Band gap and effective hole mass across a set of crystals of three elements

The table lists band gap and effective hole mass for 17 crystals of three elements, all calculated with PW91 in VASP. The crystal structures were relaxed beforehand with another method, PBE.

| crystal | band gap (eV) | hole mass (mₑ) |
|---|---|---|
| CdHg5S6 (C2) | 1.27 | 1.6 |
| YNbO4 (P2_1) | 2.89 | 2.0 |
| HfSiO4 (P2_1/c) | 3.06 | 2.2 |
| Cd2P2O7 (C2/m) | 2.91 | 1.6 |
| HfSnO4 (P2_1/c) | 2.42 | 1.8 |
| CaSnO2 (R3m) | 1.84 | 1.6 |
| Ga2CS (R3m) | 0.92 | 0.3 |
| AlCuS2 (I-42d) | 1.65 | 0.7 |
| ZrSn3S8 (R-3m) | 0.65 | 1.0 |
| ZrSiO4 (Cmmm) | 1.41 | 1.8 |
| MgNiO2 (Fd-3m) | 1.02 | 1.6 |
| Si4SnC5 (R3m) | 1.08 | 0.6 |
| NaBiTe2 (P3m1) | 1.01 | 0.4 |
| YTaO4 (P2_1) | 3.14 | 1.9 |
| TiSn3S8 (R-3m) | 0.54 | 1.0 |
| La3ScO6 (R3) | 4.02 | 2.0 |
| SrSnO2 (R3m) | 1.93 | 1.4 |

In most cases, the effective hole mass is larger where the band gap is larger. Against the trend, the effective hole mass of AlCuS2 (0.7 mₑ) is smaller than that of MgNiO2 (1.6 mₑ), even though the band gap of AlCuS2 is larger, 1.65 eV against 1.02 eV. In Cd2P2O7 versus ZrSiO4 the tendency breaks down too. Although Cd2P2O7 has the larger band gap, at 2.91 eV against 1.41 eV, the effective hole mass of Cd2P2O7 (1.6 mₑ) is smaller than that of ZrSiO4 (1.8 mₑ).